# Computed mean nearest-neighbour distance, density of states near the Fermi level and work function for a set of films with (111) faces

Listed below are 9 films with (111) faces with their mean nearest-neighbour distance, density of states near the Fermi level and work function, calculated in SIESTA 5.4.2 at the PBEsol level.

```
crystal,crystal structure,film,mean nearest-neighbour distance (Å),DOS within 0.2 eV of the Fermi level (states/eV per atom),work function (eV)
Cd(111),–,"13 Å, Cd at the surface",3.08,0.3,3.93
RhRu2(111),–,"13 Å, Rh at the surface",2.63,1.2,4.94
Sn(111),fcc,11.2 Å,3.32,0.5,4.12
Nb(111),bcc,9.4 Å,2.69,1.4,3.42
In2Pt(111),antifluorite,14.9 Å,2.76,0.4,4.03
PdSe2(111),Pa-3,10.9 Å,2.53,0.7,5.45
NiRu2(111),–,"13 Å, Ni at the surface",2.55,1.5,4.70
In2Au(111),antifluorite,15.1 Å,2.85,0.4,3.94
Ni2Pd3(111),–,"11 Å, Ni at the surface",2.57,1.9,4.47
```

PdSe2(111) shows the largest work function in the table, 5.45 eV. The smallest work function, 3.42 eV, belongs to Nb(111). Across the table, the mean nearest-neighbour distance mostly decreases as the work function increases. Compared with Nb(111), Sn(111) has a larger work function (4.12 eV against 3.42 eV) but a mean nearest-neighbour distance that is larger (3.32 Å against 2.69 Å). This pair runs against the tendency.